Listed below are the mean nearest-neighbour distance and band gap of 11 crystals of space group C2, as calculated using PBE and the VASP 6.6.1 code. These results do not imply that all of the crystals can be prepared. Calculations of this kind are silent on that question, and some of the structures are hypothetical.

| crystal | mean nearest-neighbour distance (Å) | band gap (eV) |
|---|---|---|
| SiO2 | 1.6274 | 5.638 |
| LiScAs2O7 | 1.7747 | 3.465 |
| GeO2 | 1.7626 | 3.425 |
| SiGeSn2O8 | 1.7482 | 2.620 |
| Y2Sc4AlGa3In2N12 | 2.1624 | 1.793 |
| Mg3Zn5O8 | 1.9683 | 1.678 |
| Mg2SiSnAs4 | 2.4913 | 0.829 |
| CdHgS2 | 2.4597 | 0.773 |
| Zn2CdO3 | 2.0406 | 0.171 |
| TaNb5Al4Mo6 | 2.6052 | 0.000 |
| MgScZr6Si8 | 2.5890 | 0.000 |

For most of the crystals, a larger band gap goes together with a smaller mean nearest-neighbour distance. An exception is LiScAs2O7: its band gap (3.465 eV) is larger than that of SiGeSn2O8 (2.620 eV), yet its mean nearest-neighbour distance (1.7747 Å) is larger than that of SiGeSn2O8 (1.7482 Å). The mean band gap is 2.833 eV for the 6 crystals that contain oxygen and 0.679 eV for the rest of the set.